For 7 crystals of space group I4_1/a, the band gap and formation energy were calculated with PBE in Quantum ESPRESSO and collected in the table below. The mean atomic mass came from the formula alone and needed no calculation.

```
crystal	mean atomic mass (u)	band gap (eV)	formation energy (eV/atom)
HfTaO4	70.57	0.000	-2.836
AgReO4	59.68	2.488	-1.282
LuVO4	48.32	2.539	-3.011
RbIO4	46.06	2.486	-0.710
HfSiO4	45.10	4.916	-3.107
YVO4	33.97	2.724	-3.010
ZrV2H4	28.16	0.000	-0.345
```

Crystals with a higher formation energy tended to have a smaller band gap. An exception was RbIO4: its formation energy of −0.710 eV/atom was higher than the −2.836 eV/atom of HfTaO4, yet its band gap, 2.486 eV, was larger than that of HfTaO4, 0.000 eV.